Calculated net spin moments per atom in crystals that contain nickel

Here 9 crystals that contain nickel are listed with net spin moments per atom. These values were calculated in VASP 6.6.1 with r2SCAN. These calculations start from structures relaxed with PBE+U. The mean atomic mass is not a calculated result. It follows from the formula.

```
crystal	structure	mean atomic mass (u)	net moment per atom (μB)
Mg2V2NiO8	Cmce	25.94	0.154
Cr3NiO7	R-3	29.70	0.728
Fe2NiAs2O8	P2_1/c	34.48	0.000
K3Nb3Ni2O12	P31m	35.27	0.300
CsCoNiF6	Imma	40.50	0.222
K2NiTe2O6	R-3m	44.37	0.000
Ni2BiPO6	Cmcm	45.33	0.000
LuTlNi6O8	Pm-3	53.72	0.404
FeNiBi2O6	R3	62.85	0.200
```

Sorting the table by the net spin moment per atom does not bring the mean atomic masses into any clear order.